**The band gap and density of crystals that contain silicon**

Below are calculated band gap and density for 6 crystals that contain silicon. The calculations used HSE06 and ran in VASP 6.6.1.

| crystal | structure | band gap (eV) | density (g/cm³) |
|---|---|---|---|
| SnSiO4 | P6_3 | 5.1 | 2.981 |
| SnSiO4 | P321 | 4.1 | 3.014 |
| Sr3SiO | Imma | 0.6 | 3.982 |
| CoSi2 | fluorite | 0.0 | 5.161 |
| CoSi | P2_13 | 0.0 | 6.975 |
| TiPtSi | Pnma | 0.0 | 10.281 |

TiPtSi has the highest density in the table, at 10.281 g/cm³. SnSiO4 (P6_3) has the lowest, at 2.981 g/cm³. There is a clear trend. A larger band gap tends to come with a lower density. A few crystals may break it.